**Crystals of two elements and their density and volume per atom**

So far, 18 crystals of two elements have been calculated with r2SCAN in VASP 6.6.1, and their density and volume per atom are listed in the table. Unlike the other columns, the mean atomic mass comes from the formula and not from the calculations.

\begin{tabular}{lrrrr}
\hline
crystal & structure & mean atomic mass (u) & density (g/cm³) & volume per atom (Å³) \\
\hline
KBr & NiAs type & 60 & 2.73 & 36.19 \\
CdSe & wurtzite & 96 & 5.48 & 28.98 \\
HgTe & P4/mmm & 164 & 9.96 & 27.35 \\
GdMn & CsCl type & 106 & 7.32 & 24.06 \\
TeS2 & fluorite & 64 & 4.60 & 23.09 \\
SiGe & P6\_3/mmc & 50 & 4.00 & 20.89 \\
LaPt2 & cubic Laves & 176 & 14.68 & 19.95 \\
SnO & P6\_3/mmc & 67 & 5.84 & 19.15 \\
FeSi & zinc blende & 42 & 3.69 & 18.88 \\
Si3As2 & P-3m1 & 47 & 4.18 & 18.60 \\
Si3Sn & Fm-3m & 51 & 4.68 & 18.01 \\
InPd & CsCl type & 111 & 10.49 & 17.51 \\
AuSi & R-3m & 113 & 10.98 & 17.02 \\
InP3 & Fm-3m & 52 & 5.10 & 16.92 \\
SiS3 & Cu3Au type & 31 & 3.10 & 16.64 \\
AgF & CsCl type & 63 & 8.00 & 13.17 \\
ZnO & P6\_3mc & 41 & 5.70 & 11.86 \\
MgO2 & R-3m & 19 & 3.13 & 9.95 \\
\hline
\end{tabular}

Among these crystals, LaPt2 has the highest density (14.68 g/cm³) and KBr the lowest (2.73 g/cm³). As a rule, a higher mean atomic mass goes along with a higher density in this table. For KBr and ZnO, things go the other way: KBr leads in mean atomic mass with 60 u against 41 u, but its density is lower, at 2.73 g/cm³ compared with 5.70 g/cm³. The lower density of KBr compared with ZnO comes from the volume per atom, 36.19 Å³ against 11.86 Å³. That outweighs the heavier atoms of KBr, since density is mean atomic mass divided by volume per atom. In the comparison of CdSe with AgF, we found a further exception. Here CdSe has the higher mean atomic mass (96 u versus 63 u for AgF), and still its density is lower (5.48 g/cm³ versus 8.00 g/cm³). For CdSe the atoms are heavier than for AgF, yet the density is lower. The reason is the larger volume per atom of CdSe, 28.98 Å³ against 13.17 Å³, as density equals mean atomic mass over volume per atom.